For 9 point defects in crystals that contain gallium, the distance to the site's neighbours and change in volume per atom were calculated with optPBE-vdW, using VASP. The results are given in the table below.

```
crystal      crystal structure                      defect  mean distance to neighbours (Å)  change in volume (%)
GaSb               zinc blende                     3.7% Ag                            2.718                 0.280
La2GaIn                 P4/mmm  Zn-doped, cell of 32 atoms                            3.300                 0.032
InGaZnO4                   R3m  Cr-doped, cell of 28 atoms                            2.065                −2.503
MgGa3Ni4                  R-3m  In-doped, cell of 32 atoms                            2.626                 1.697
Mg2GaCuSe4               I-42m  As-doped, cell of 40 atoms                            2.510                 0.277
Ba5Ga5Sn                 P-6m2  Pb-doped, cell of 44 atoms                            3.568                 0.198
Ga3CuAs2Te2              P-4m2   S-doped, cell of 32 atoms                            2.548                 0.409
Ga4CdSb4Se                 R3m  As-doped, cell of 40 atoms                            2.575                −0.170
Ti2GaN                P6_3/mmc                     12.5% C                            2.105                 0.644
```

The change in volume per atom is largest for In-doped MgGa3Ni4, at 1.697 %, and smallest for Cr-doped InGaZnO4, at −2.503 %. The distance to the site's neighbours and the change in volume per atom show no clear relation in this table. For In-doped MgGa3Ni4 and As-doped Ga4CdSb4Se, the distance to the site's neighbours is nearly equal (2.626 Å and 2.575 Å), while the change in volume per atom differs markedly (1.697 % and −0.170 %).